Calculations with MS1 in VASP 6.6.1 provided the volume per atom and Fermi velocity of the 13 crystals of two elements in the table.

```
crystal,structure,volume per atom (Å³),mean Fermi velocity (×10⁵ m/s)
TaC,rock salt,11.02,9.920
GaPd,CsCl type,14.39,8.916
Au2Pt,Immm,16.11,7.786
AlMo,Cmmm,15.15,6.923
TaB,rock salt,11.92,6.483
TaGe,rock salt,17.46,6.148
BaSi2,CdI2 type,25.68,5.559
PtRh2,Immm,13.98,4.469
MnCo,CsCl type,11.38,3.839
Cu2Ru,Immm,12.16,3.656
ZrAs,R3m,20.32,3.274
HgO,rock salt,14.65,3.128
CuPd,CsCl type,12.99,3.072
```

The data give no indication of a systematic dependence of the volume per atom on the Fermi velocity. The 3 crystals that contain tantalum have a mean Fermi velocity of 7.517 ×10⁵ m/s, compared with 5.062 ×10⁵ m/s for the others.